Calculated density of states near the Fermi level, formation energy and density in crystals that contain silicon

This table covers 8 crystals that contain silicon. For each crystal it gives density of states near the Fermi level, formation energy and density, as calculated with PBE in the unnamed plane-wave code. The volumes here come from PBE. They are usually slightly too large, so the densities are slightly too low.

```
crystal,structure,DOS within 0.2 eV of the Fermi level (states/eV per atom),formation energy (eV/atom),density (g/cm³)
NiPdPt2Si4,Pm,0.3,-0.58,9.5
Ni2SiGe,P2_1/m,0.3,-0.40,7.0
FePtSi4,R-3m,0.4,-0.40,6.9
HfWSi2,Pmc2_1,0.6,-0.31,11.1
HfV3Si4,Pmm2,0.6,-0.31,6.4
TaSi2Ge2C,P3m1,0.4,0.23,6.4
SnGeSiC,R3m,0.0,0.37,5.0
Si3Sn2Pb2C3,R3m,0.4,0.65,6.4
```

In most pairs of crystals, the one with the higher density has the lower formation energy. The tendency fails for HfWSi2 and Ni2SiGe. The density is 11.1 g/cm³ for HfWSi2 and 7.0 g/cm³ for Ni2SiGe. The formation energy is -0.31 eV/atom for HfWSi2 and -0.40 eV/atom for Ni2SiGe, so that of HfWSi2 is higher.

At 0.65 eV/atom, Si3Sn2Pb2C3 has the highest formation energy in the table. At the other end stands NiPdPt2Si4, with -0.58 eV/atom. Averaged over the 3 crystals that contain carbon, the formation energy is 0.42 eV/atom. Averaged over the others, it is -0.40 eV/atom.